The table below gathers 8 films that contain copper and gives their work function and surface energy, all calculated with PBEsol in GPAW.

| crystal | crystal structure | film | work function (eV) | surface energy (J/m²) |
|---|---|---|---|---|
| Hf4CuAg(100) | C2/m | 17.0 Å | 3.958 | 2.85 |
| AlNiCu(100) | I4mm | 7.3 Å | 4.463 | 2.13 |
| NiCu3(010) | C2/m | 5.0 Å | 4.471 | 2.12 |
| Al2CuAu(001) | P2_1/m | 12.6 Å | 4.641 | 1.59 |
| CeCuSb2(100) | P4/nmm | 8.7 Å | 3.904 | 1.05 |
| Cu2AgSn2(100) | C2/m | 7.7 Å | 4.308 | 0.75 |
| In6CuAg(110) | C2/m | 3.9 Å | 4.215 | 0.59 |
| InCu3O2(100) | P2 | 13.6 Å | 4.120 | 0.45 |

InCu3O2(100) has the lowest surface energy in the table (0.45 J/m²), and Hf4CuAg(100) the highest (2.85 J/m²). Knowing the work function of a crystal here says little about its surface energy, as the two do not follow each other in any clear way.